This table lists the maximum zone-centre phonon frequency without LO shift, minimum optical phonon frequency and density of states near the Fermi level of 14 crystals of the Cu3Au type. The values were calculated with r2SCAN in GPAW. The mean atomic mass column was not calculated. It comes from the formula of each crystal.

```
crystal  max. phonon at Γ, no LO shift (cm⁻¹)  min. optical phonon at Γ (cm⁻¹)  DOS within 0.2 eV of the Fermi level (states/eV per atom)  mean atomic mass (u)
TiAl3                                   362.0                           271.91                                                        0.6                 32.20
LiAl3                                   374.7                           225.09                                                        0.3                 21.97
TiGa3                                   251.0                           148.18                                                        0.5                 64.26
Ti3Au                                   263.9                           145.38                                                        1.5                 85.14
Ni3Au                                   250.9                           131.76                                                        1.4                 93.26
Cu3Au                                   215.7                           117.07                                                        0.3                 96.90
TiPt3                                   170.2                            99.23                                                        0.3                158.28
ZrCd3                                   172.6                            96.52                                                        0.8                107.11
AlIr3                                   261.6                            95.58                                                        1.0                150.91
InIr3                                   201.9                            91.70                                                        1.0                172.87
TaW3                                    195.4                            90.46                                                        1.3                183.12
LuIn3                                   143.1                            89.05                                                        0.4                129.86
GaIr3                                   190.9                            79.22                                                        1.1                161.60
LiIn3                                   221.1                            60.65                                                        0.4                 87.85
```

TiAl3 has a minimum optical phonon frequency of 271.91 cm⁻¹. This is the highest minimum optical phonon frequency in the table. LiIn3 has the lowest minimum optical phonon frequency, at 60.65 cm⁻¹. Crystals with a higher minimum optical phonon frequency tend to have a lower mean atomic mass. This is a general trend and not a strict rule.

Comparing TiPt3 and LiIn3 shows an exception. The minimum optical phonon frequency is higher for TiPt3 (99.23 cm⁻¹) than for LiIn3 (60.65 cm⁻¹). The mean atomic mass, however, is higher for TiPt3 (158.28 u) than for LiIn3 (87.85 u). One element changes down its group in the series AlIr3 95.58 cm⁻¹, GaIr3 79.22 cm⁻¹, InIr3 91.70 cm⁻¹. The minimum optical phonon frequency neither increases nor decreases all the way.